For this part of the report we calculated the bulk modulus and lattice parameter a of 10 crystals of space group Pm-3m that contain nitrogen using PBEsol in Quantum ESPRESSO, and the results are collected in the table.

\begin{tabular}{lrr}
\hline
crystal & bulk modulus (GPa) & a (Å) \\
\hline
Ta4N & 257 & 4.25 \\
HfTi3N4 & 294 & 4.30 \\
HfTi3CN3 & 289 & 4.31 \\
ZrW3N4 & 354 & 4.36 \\
YSc3N & 82 & 4.58 \\
ZrIn3N4 & 183 & 4.66 \\
Y3TiN4 & 190 & 4.71 \\
Sc4SeN3 & 162 & 4.74 \\
Sc4S3N & 127 & 5.00 \\
Sc4Se3N & 107 & 5.20 \\
\hline
\end{tabular}

Of all the crystals in the table, Sc4Se3N has the largest lattice parameter a (5.20 Å) and Ta4N the smallest (4.25 Å). In general, the bulk modulus goes down as the lattice parameter a goes up, although not in every case. ZrW3N4 and Ta4N depart from this pattern. The lattice parameter a is larger for ZrW3N4 (4.36 Å) than for Ta4N (4.25 Å), yet the bulk modulus of ZrW3N4, at 354 GPa, is higher than the 257 GPa found for Ta4N. We split the table into the 4 crystals that contain scandium and the others. The mean lattice parameter a is 4.88 Å for the first group and 4.43 Å for the second.